### Calculated surface energy, mean nearest-neighbour distance and band gap of films that contain beryllium

Below are 7 films that contain beryllium, each with its surface energy, mean nearest-neighbour distance and band gap as calculated with PBE in the unnamed plane-wave code.

```
crystal            crystal structure    film  surface energy (J/m²)  mean nearest-neighbour distance (Å)  band gap (eV)
MgBe3O4(11-20)                  P3m1   4.3 Å                  0.842                                1.623           3.71
BeS(110)                 zinc blende   8.6 Å                  0.623                                2.062           2.71
ZnBe3Te2S2(11-20)                R3m   3.8 Å                  0.226                                2.173           3.15
Be3CdTe2S2(11-20)                R3m   5.9 Å                  0.301                                2.233           1.60
BeCdSn2P4(100)                   I-4  11.3 Å                  0.680                                2.332           0.87
BeCdTeSe(11-20)                 P3m1   6.2 Å                  0.240                                2.349           1.95
YNbBe2Si2(11-20)               P-3m1   3.7 Å                  1.940                                2.364           0.00
```

MgBe3O4(11-20) has the largest band gap in the table, at 3.71 eV, and YNbBe2Si2(11-20) the smallest, at 0.00 eV. A larger band gap tends to go with a smaller mean nearest-neighbour distance in this table. The tendency does not hold between ZnBe3Te2S2(11-20) and BeS(110): the band gap is 3.15 eV for ZnBe3Te2S2(11-20) and 2.71 eV for BeS(110), but the mean nearest-neighbour distance is 2.173 Å for ZnBe3Te2S2(11-20) and 2.062 Å for BeS(110), so ZnBe3Te2S2(11-20) has the larger mean nearest-neighbour distance.